### Results for crystals of space group C2: lattice parameter a and band gap

The values below are lattice parameter a and band gap of 8 crystals of space group C2, computed with PBE+U as implemented in SIESTA 5.4.2. The column for mean atomic mass is derived from the formula alone.

| crystal | a (Å) | band gap (eV) | mean atomic mass (u) |
|---|---|---|---|
| TiSiO4 | 9.19 | 3.84 | 23 |
| Si2GeO6 | 8.64 | 4.28 | 25 |
| Ca2ZnCoSi4O12 | 9.88 | 3.03 | 25 |
| Ti2GeO6 | 9.19 | 3.74 | 29 |
| TiGe2O6 | 9.52 | 3.71 | 32 |
| V2Pb3O8 | 9.60 | 3.08 | 65 |
| Pb3As2O8 | 9.58 | 3.15 | 69 |
| Nb2Pb3O8 | 10.16 | 2.92 | 72 |

As a tendency, band gap and lattice parameter a move in opposite directions across these crystals. The largest band gap in the table belongs to Si2GeO6 (4.28 eV), the smallest to Nb2Pb3O8 (2.92 eV). Averaged over the 3 crystals that contain germanium, the band gap is 3.91 eV, compared with 3.20 eV for the rest.